### Table of band gaps for crystals of space group P-4m2 that contain chlorine

For 6 crystals of space group P-4m2 that contain chlorine, the band gaps were calculated with r2SCAN using VASP. The results are collected in the following table. Prior to these calculations, the structures had been relaxed with PBE. No calculation is involved in the mean atomic mass, which is fixed by the chemical formula.

\begin{tabular}{lrr}
\hline
crystal & band gap (eV) & mean atomic mass (u) \\
\hline
Cr2PCl & 0.33 & 43 \\
Ni2PCl & 0.00 & 46 \\
Zn2PCl & 0.55 & 49 \\
Cs2Sn2Br3Cl3 & 0.97 & 85 \\
Cs2Sn2I3Cl3 & 0.94 & 99 \\
Cs2Pb2I3Cl3 & 2.24 & 117 \\
\hline
\end{tabular}

Of all crystals listed, Cs2Pb2I3Cl3 shows the largest band gap (2.24 eV). At the other end of the range stands Ni2PCl, with 0.00 eV. The mean atomic mass and the band gap show a broad tendency to go together. Crystals with a higher mean atomic mass mostly also have a larger band gap. A counterexample is provided by Ni2PCl and Cr2PCl. The former has the higher mean atomic mass, 46 u as opposed to 43 u, but the smaller band gap, 0.00 eV as opposed to 0.33 eV. A comparison of group means shows that the 3 crystals that contain phosphorus average 0.29 eV in band gap, and the others 1.38 eV.